**A survey of band gaps in crystals of space group Pm**

Here we compare 11 crystals of space group Pm in terms of their band gaps. The values were computed with PW91, using GPAW 26.7.0. These calculations start from structures previously relaxed with LDA. The mean atomic mass is included for reference. It comes from the formula, not from the calculations. With PW91, calculated band gaps tend to be smaller than the measured ones.

\begin{tabular}{lrr}
\hline
crystal & mean atomic mass (u) & band gap (eV) \\
\hline
ZrHf2TiO8 & 52 & 3.55 \\
Ge2SiN4 & 33 & 3.20 \\
SiC2N4 & 15 & 2.56 \\
Hf2SiN4 & 63 & 2.27 \\
Zr2SiN4 & 38 & 1.93 \\
Mg3Cd4HgS8 & 61 & 1.40 \\
Mg3Cd4HgTe8 & 109 & 0.97 \\
Mg3Cd4HgSe8 & 85 & 0.88 \\
SiGePb2O8 & 54 & 0.40 \\
Zr2Ni2SiGe3 & 68 & 0.00 \\
SiPb2N4 & 71 & 0.00 \\
\hline
\end{tabular}

No simple group trend appears in Mg3Cd4HgS8 1.40 eV, Mg3Cd4HgSe8 0.88 eV, Mg3Cd4HgTe8 0.97 eV: as one element moves down its group, the band gap does not change monotonically. There is a general tendency for the mean atomic mass to be lower where the band gap is larger. Compare Mg3Cd4HgTe8 with Zr2Ni2SiGe3. Although Mg3Cd4HgTe8 has the larger band gap (0.97 eV versus 0.00 eV), its mean atomic mass of 109 u is higher than that of Zr2Ni2SiGe3, which is 68 u. A further exception involves ZrHf2TiO8 and SiC2N4: ZrHf2TiO8 has the larger band gap (3.55 eV against 2.56 eV), yet its mean atomic mass is higher than that of SiC2N4 (52 u against 15 u).